# Calculated outward shift of the neighbours and maximum shift of a host atom of barium vacancies

We calculated the outward shift of the neighbours and maximum shift of a host atom of 18 barium vacancies with PBEsol in Quantum ESPRESSO and list the results below.

| crystal | crystal structure | defect | mean outward shift of neighbours (Å) | max. shift of a host atom (Å) |
|---|---|---|---|---|
| Ba2HfTiO6 | Fm-3m | Ba vacancy, cell of 39 atoms | 0.07 | 0.069 |
| BaSrZrNbO6 | F-43m | Ba vacancy, cell of 39 atoms | 0.07 | 0.075 |
| Ba2ZrTiO6 | Fm-3m | Ba vacancy, cell of 39 atoms | 0.07 | 0.075 |
| BaPd2As2 | P4/mmm | Ba vacancy, cell of 29 atoms | -0.01 | 0.077 |
| Ba2LiOsO6 | Fm-3m | Ba vacancy, cell of 39 atoms | 0.04 | 0.078 |
| BaTiO3 | Amm2 | Ba vacancy, cell of 29 atoms | 0.04 | 0.091 |
| BaSrNiAsO6 | F-43m | Ba vacancy, cell of 39 atoms | 0.05 | 0.103 |
| BaSrMn2O6 | P6_3/mmc | Ba vacancy, cell of 39 atoms | 0.01 | 0.124 |
| Ba2ZrTaO6 | P4/mmm | Ba vacancy, cell of 29 atoms | 0.07 | 0.138 |
| BaSnO3 | cubic perovskite | Ba vacancy, cell of 34 atoms | 0.12 | 0.141 |
| Ba3CaRu2O9 | P-3m1 | Ba vacancy (site 2 of 2), cell of 29 atoms | 0.02 | 0.145 |
| BaRh2 | cubic Laves | Ba vacancy, cell of 23 atoms | -0.14 | 0.147 |
| Ba3TiMoO8 | R3m | Ba vacancy (10-fold site), cell of 25 atoms | 0.03 | 0.151 |
| Ba | bcc | Ba vacancy, cell of 31 atoms | -0.16 | 0.168 |
| Ba3Sr | Fm-3m | Ba vacancy (next to 8 Ba), cell of 31 atoms | -0.15 | 0.187 |
| BaZnAsF | P4/nmm | Ba vacancy, cell of 31 atoms | 0.23 | 0.233 |
| BaCdPF | P4/nmm | Ba vacancy, cell of 31 atoms | 0.27 | 0.266 |
| Ba2CuBrO2 | R-3m | Ba vacancy, cell of 23 atoms | 0.40 | 0.402 |

Between the outward shift of the neighbours and the maximum shift of a host atom of these crystals there is no clear connection. The smallest outward shift of the neighbours, -0.16 Å, belongs to the Ba vacancy in Ba, and the largest, 0.40 Å, to the Ba vacancy in Ba2CuBrO2.